Values of shear modulus, formation energy and longitudinal speed of sound were computed with PBEsol in the unnamed code for 8 crystals that contain magnesium. They are listed below.

```
crystal,structure,shear modulus (GPa),formation energy (eV/atom),longitudinal speed of sound (km/s)
MgAu2P,Cmcm,23,-0.23,3.2
Mg2Si2As3P,C2,28,-0.32,5.6
Na4Mg4Sb3P,Cm,13,-0.35,3.7
MgZnCd2Te3Se,P1,16,-0.55,3.5
Mg2Zn3SeS4,R3m,25,-1.02,5.3
MgHf4ZnI2N6,I4/mmm,62,-1.21,4.7
MgSnO3,R-3,78,-2.16,6.7
Mg2Zr3TiO10,Cm,61,-3.22,7.4
```

MgAu2P has the highest formation energy (-0.23 eV/atom) and Mg2Zr3TiO10 the lowest (-3.22 eV/atom). The longitudinal speed of sound and the formation energy tend to change in opposite directions: crystals with a higher longitudinal speed of sound mostly have a lower formation energy. One exception is Mg2Si2As3P. Its longitudinal speed of sound is higher than that of MgZnCd2Te3Se (5.6 km/s against 3.5 km/s), but its formation energy, -0.32 eV/atom, is higher than that of MgZnCd2Te3Se, -0.55 eV/atom. Separating the 3 crystals that contain phosphorus from the others gives mean formation energies of -0.30 eV/atom and -1.63 eV/atom, respectively. Whether all of these crystals can actually be made is not shown by such calculations. Several exist only on paper.